# Net spin moment per atom and band gap on the k-point mesh of crystals that contain oxygen: calculated values

Using VASP 6.6.1 at the r2SCAN level, the net spin moment per atom and band gap on the k-point mesh were worked out for 9 crystals that contain oxygen, as the table shows. The structures used here had first been relaxed with PBE+U. Gaps under 0.1 eV are given as zero. The average atomic mass came from the formula alone, not from the calculations. Not all of these crystals were necessarily makeable, and calculations like these could not tell. Some existed only on paper.

| crystal | mean atomic mass (u) | net moment per atom (μB) | gap on the k-point mesh (eV) |
|---|---|---|---|
| Ba2Sr3Cr5O15 (P4mm) | 41.5 | 0.128 | 0.00 |
| Sr4LaMn5O15 (C2/m) | 40.2 | 0.640 | 0.00 |
| Sr3FeRuO7 (I4mm) | 44.3 | 0.000 | 0.00 |
| MnAu2O3 (Pmmn) | 82.8 | 0.000 | 0.00 |
| La4VAgO8 (Cmmm) | 60.2 | 0.001 | 0.51 |
| K2Zn2Cr2O7 (Pnn2) | 32.7 | 0.308 | 1.21 |
| Na3Li3NiO4 (P6_3mc) | 19.3 | 0.182 | 1.33 |
| SrFe4O7 (C2/c) | 35.2 | 0.000 | 2.23 |
| Sr3CrAlO6 (R-3c) | 39.8 | 0.000 | 3.41 |

- Although the mean atomic mass of Sr4LaMn5O15 (40.2 u) was close to that of Sr3CrAlO6 (39.8 u), their band gaps on the k-point mesh differed markedly, at 0.00 eV and 3.41 eV.
- Crystals with a higher mean atomic mass mostly had a smaller band gap on the k-point mesh.
- Not every pair followed this tendency. La4VAgO8 had the higher mean atomic mass (60.2 u against 40.2 u for Sr4LaMn5O15), yet its band gap on the k-point mesh was larger: 0.51 eV against 0.00 eV.